# Table of silicon-doped crystals with their computed distance to the site's neighbours, gap between filled and empty levels and maximum atomic spin moment

What you see in the table are the distance to the site's neighbours, gap between filled and empty levels and maximum atomic spin moment of 10 silicon-doped crystals, calculated with r2SCAN using VASP 6.6.1.

| crystal | crystal structure | defect | mean distance to neighbours (Å) | gap between filled and empty levels (eV) | max. spin moment of an atom (μB) |
|---|---|---|---|---|---|
| LiZnPS4 | I-4 | Si-doped, cell of 35 atoms | 2.12 | 0.000 | 0.10 |
| ScPO4 | I4_1/amd | Si-doped, cell of 36 atoms | 1.62 | 0.000 | 0.15 |
| PtS | P4_2/mmc | Si-doped, cell of 32 atoms | 2.31 | 0.000 | 0.16 |
| Sb4Te3Se3 | – | Si-doped, sheet, cell of 20 atoms | 2.75 | 0.037 | 0.17 |
| Na3AsSe3 | R3c | Si-doped, cell of 28 atoms | 2.28 | 1.143 | 0.21 |
| P | – | Si-doped, sheet, cell of 32 atoms | 2.25 | 1.157 | 0.22 |
| ZnH8Br2N4 | C2/m | Si-doped, cell of 30 atoms | 1.47 | 1.112 | 0.23 |
| K2Al2Sb2O7 | P-3m1 | Si-doped, cell of 26 atoms | 1.65 | 2.060 | 0.24 |
| RbMgBO3 | P6_3/mmc | Si-doped, cell of 36 atoms | 1.64 | 2.146 | 0.24 |
| Li3SbS3 | R-3 | Si-doped, cell of 28 atoms | 2.15 | 1.444 | 0.27 |

The 3 crystals that contain phosphorus have a mean gap between filled and empty levels of 0.386 eV. For the rest, the mean is 1.135 eV. If you sort by maximum atomic spin moment, the gap between filled and empty levels tends to climb along with it. It is a tendency, not a strict rule. One pair that breaks the pattern is Si-doped Li3SbS3 and Si-doped RbMgBO3. The maximum atomic spin moment of Si-doped Li3SbS3 is 0.27 μB and that of Si-doped RbMgBO3 is 0.24 μB, yet the gap between filled and empty levels of Si-doped Li3SbS3, 1.444 eV, is smaller than the 2.146 eV of Si-doped RbMgBO3.